# Minimum optical phonon frequency, lattice parameter a, maximum zone-centre phonon frequency without LO shift and density for a set of crystals of space group P3m1 that contain carbon

The table lists minimum optical phonon frequency, lattice parameter a, maximum zone-centre phonon frequency without LO shift and density for 9 crystals of space group P3m1 that contain carbon. All values were calculated with LDA in CP2K 2026.2.

```
crystal	min. optical phonon at Γ (cm⁻¹)	a (Å)	max. phonon at Γ, no LO shift (cm⁻¹)	density (g/cm³)
MoSiC2	158.99	3.071	789.80	5.5
Si3C	140.70	3.345	720.37	2.8
B2TeC	126.19	3.100	929.88	5.5
Si2GeC	115.16	3.370	720.27	4.0
Si4SnC5	110.91	3.146	931.16	4.4
Ge7C	53.87	3.772	651.44	5.6
GeSn2C	52.90	3.839	536.45	6.4
SnPbCS	20.16	3.578	660.45	6.7
SnPbSeC	17.11	3.610	642.89	7.1
```

A tendency is seen: as the density rises, the minimum optical phonon frequency mostly falls. Against this trend, the minimum optical phonon frequency of MoSiC2 (158.99 cm⁻¹) is higher than that of Si2GeC (115.16 cm⁻¹), even though the density of MoSiC2 (5.5 g/cm³) is higher than that of Si2GeC (4.0 g/cm³). The highest minimum optical phonon frequency is found for MoSiC2 (158.99 cm⁻¹), the lowest for SnPbSeC (17.11 cm⁻¹).

With LDA, volumes usually come out slightly too small, which makes densities slightly too high.